The table below gives the electron affinity and ionisation energy of 10 sheets that contain selenium. All values were obtained from HSE06 calculations carried out in VASP 6.6.1. All calculations were carried out on structures relaxed beforehand with LDA.

| crystal | electron affinity (eV) | ionisation energy (eV) |
|---|---|---|
| HfSe2 | 4.8 | 5.9 |
| ZrSeS | 5.0 | 6.3 |
| ScInSe3 | 5.9 | 6.7 |
| Zr2HfSe6 | 4.9 | 5.9 |
| Zr2PtSe6 | 4.4 | 5.6 |
| MoSe2 | 3.5 | 5.7 |
| GeSeS | 5.4 | 6.1 |
| ZrHfSe4 | 4.9 | 5.9 |
| Hf2Se3S | 4.9 | 6.1 |
| Sc2TeSe2 | 4.3 | 6.0 |

In general, the ionisation energy tends to be higher where the electron affinity is larger. The comparison of HfSe2 with Sc2TeSe2 runs counter to this trend. Although HfSe2 has the larger electron affinity of the two (4.8 eV against 4.3 eV), its ionisation energy is lower (5.9 eV against 6.0 eV). Values of the ionisation energy range from 5.6 eV for Zr2PtSe6 to 6.7 eV for ScInSe3.